The minimum optical phonon frequency and mean nearest-neighbour distance in this table came from SevenNet-0+D3(BJ) calculations run in SevenNet, one for each of the 12 crystals that contain antimony.

| crystal | min. optical phonon at Γ (cm⁻¹) | mean nearest-neighbour distance (Å) |
|---|---|---|
| LuSbO4 (P2_12_12) | 96 | 2.0133 |
| TaCdSbO6 (F-43m) | −238 | 2.0547 |
| AlGaSbAs (P3m1) | 26 | 2.5249 |
| GaSbAs2 (R3m) | 26 | 2.5311 |
| Ca4SbAsO (I4mm) | 72 | 2.5921 |
| Ga2BiSbTe6 (Pm) | 24 | 2.7521 |
| BiSbS2I2 (Pmn2_1) | 27 | 2.7775 |
| BiSbTeSe2 (P2/m) | 33 | 2.8712 |
| ScBi2SbTe4Se2 (Pm) | 31 | 2.8885 |
| BiSbTeSe2 (R3m) | 39 | 2.8992 |
| Sb2As2Te5Se (R3m) | 14 | 2.9122 |
| Bi5SbSe6 (P3m1) | 18 | 2.9145 |

The minimum optical phonon frequencies and mean nearest-neighbour distances in the table did not line up in any clear way. Of all the crystals, LuSbO4 had the highest minimum optical phonon frequency, 96 cm⁻¹, and TaCdSbO6 had the lowest minimum optical phonon frequency, −238 cm⁻¹.

A negative entry in the phonon table was our way of marking an imaginary frequency. We took any such entry to mean the structure was not stable in this form.